Below we give the minimum direct gaps for 8 crystals that contain gallium, as calculated with PBE in FLEUR MaX-R8.1. All calculations use structures that we first relax with PBE+D3(BJ). We obtain the mean atomic mass from the chemical formula, not from the calculations.

```
crystal,mean atomic mass (u),minimum direct gap (eV)
Ga2TeSe (R3m),86.5,0.293
Ga2TeSe (P-6m2),86.5,0.190
GaInSe2 (R3m),85.6,0.343
GaInSe2 (P-6m2),85.6,0.417
GaInSe2 (P6_3mc),85.6,0.428
GaCuBr4 (C2/m),75.5,0.472
GaSe (R3m),74.3,0.776
GaSe (P-6m2),74.3,0.776
```

A larger minimum direct gap mostly goes with a lower mean atomic mass in this set.